### Computed shear modulus, minimum optical phonon frequency and mean nearest-neighbour distance for crystals that contain nitrogen

The table below lists 13 crystals that contain nitrogen with their shear modulus, minimum optical phonon frequency and mean nearest-neighbour distance, all calculated with MACE-MPA-0 in MACE.

```
crystal             shear modulus (GPa)  min. optical phonon at Γ (cm⁻¹)  mean nearest-neighbour distance (Å)
HfTaNb2N4 (R-3m)                  79.24                           -37.96                               2.2129
Ti3W3C2N4 (P3m1)                  80.71                            41.93                               2.1206
Nb8Al2C3N3 (P-3m1)                95.89                            46.44                               2.2778
Nb4VAlN6 (P3m1)                   96.17                            48.48                               2.1272
Y2In3N5 (R-3m)                    75.36                            58.44                               2.3911
Hf5NbC3N3 (P3m1)                 168.13                            63.45                               2.2701
AlGa3In4N8 (Pm)                   63.50                            66.56                               1.9985
AlInSbN (R3m)                     20.34                            66.81                               2.1702
ZrNb2WN4 (P3m1)                  131.39                            80.24                               2.2120
HfNbNO3 (P2_1)                    79.93                            94.50                               2.0259
YAlInN3 (P2_1)                    50.69                           100.08                               2.0142
Mn2N (P-31m)                      81.62                           100.54                               1.9419
VMnN (I-4m2)                      73.70                           118.11                               1.9455
```

The mean nearest-neighbour distance and the minimum optical phonon frequency tend to move in opposite directions in this table. Hf5NbC3N3 has a larger mean nearest-neighbour distance than Ti3W3C2N4 (2.2701 Å vs. 2.1206 Å), yet the minimum optical phonon frequency of Hf5NbC3N3 is higher: 63.45 cm⁻¹ vs. 41.93 cm⁻¹. In the phonon table, a negative frequency stands for an imaginary one. Any imaginary mode means the structure is not stable in this form.